Values for maximum gap near the Fermi level and maximum atomic spin moment of 8 point defects in crystals that contain silicon come from optB88-vdW calculations run in VASP. Geometries come from an earlier relaxation with PBEsol.

| crystal | crystal structure | defect | max. gap near the Fermi level (eV) | max. spin moment of an atom (μB) |
|---|---|---|---|---|
| Si3Ge3N8 | P-6 | N vacancy (next to 3 Ge), cell of 27 atoms | 1.6 | 0.13 |
| Mg4Si2GeSnN8 | P1 | Si vacancy (site 1 of 2), cell of 31 atoms | 1.6 | 0.49 |
| SiSn3O8 | Cmmm | N-doped, cell of 24 atoms | 1.0 | 0.57 |
| Ca3SiO5 | R3m | As-doped, cell of 27 atoms | 2.8 | 0.34 |
| ScInSi2O7 | C2 | N-doped, cell of 33 atoms | 2.1 | 0.51 |
| SiO2 | P4_12_12 | H interstitial, cell of 25 atoms | 2.9 | 0.37 |
| Si2GeN4 | Pm | C-doped, cell of 28 atoms | 1.9 | 0.36 |
| Mg2SiGeO6 | R3 | Ge vacancy, cell of 39 atoms | 3.9 | 0.47 |

I see no consistent link between the maximum gap near the Fermi level and the maximum atomic spin moment in these data. The Ge vacancy in Mg2SiGeO6 has the largest maximum gap near the Fermi level (3.9 eV), N-doped SiSn3O8 the smallest (1.0 eV). Mean maximum gap near the Fermi level: 2.5 eV for the 5 crystals that contain oxygen, 1.7 eV for the others.